Crystals of four elements, computed minimum optical phonon frequency, mean nearest-neighbour distance and bulk modulus

13 crystals of four elements are listed below with their minimum optical phonon frequency, mean nearest-neighbour distance and bulk modulus. All values were calculated with PBEsol in the unnamed plane-wave code.

| crystal | structure | min. optical phonon at Γ (cm⁻¹) | mean nearest-neighbour distance (Å) | bulk modulus (GPa) |
|---|---|---|---|---|
| CdPb2SeS2 | P-3m1 | 51 | 2.86 | 64.5 |
| ZnHgTeS | P4/mmm | -145 | 2.73 | 71.6 |
| Hg4Te2SeS | P3m1 | 16 | 2.67 | 46.5 |
| SrCaCu2P2 | P-3m1 | 100 | 2.57 | 77.7 |
| AlCd2AgSe4 | I-42m | 33 | 2.49 | 56.3 |
| HfTa2Nb2C5 | Imm2 | 114 | 2.22 | 314.6 |
| Ta2NbCN2 | P3m1 | 119 | 2.21 | 332.9 |
| AlGaBiN | Pmm2 | 69 | 2.16 | 72.1 |
| Ti3Mo3C2N4 | P-3m1 | 81 | 2.15 | 311.1 |
| BaGe2PbO6 | P4/mmm | 52 | 2.09 | 169.4 |
| Sc2GaInO6 | P-6m2 | -135 | 2.03 | 178.1 |
| Ba2SiGeN4 | I-4 | 109 | 2.02 | 124.8 |
| HfMo2SiC4 | P3m1 | 78 | 2.00 | 203.8 |

Ta2NbCN2 has the highest minimum optical phonon frequency in the table (119 cm⁻¹), and ZnHgTeS has the lowest minimum optical phonon frequency (-145 cm⁻¹). In most cases, the bulk modulus is higher where the minimum optical phonon frequency is higher.

AlGaBiN has a higher minimum optical phonon frequency than Sc2GaInO6 (69 cm⁻¹ against -135 cm⁻¹). Its bulk modulus is nevertheless lower: 72.1 GPa against 178.1 GPa. Ba2SiGeN4 and HfMo2SiC4 also go against the tendency. The minimum optical phonon frequency of Ba2SiGeN4 is higher (109 cm⁻¹ vs. 78 cm⁻¹), but its bulk modulus (124.8 GPa) is lower than that of HfMo2SiC4 (203.8 GPa).

Phonon frequencies in the table that are negative are imaginary frequencies. Where one appears, the structure is unstable as given. Not all crystals here are known to be makeable. Some exist only as calculated structures.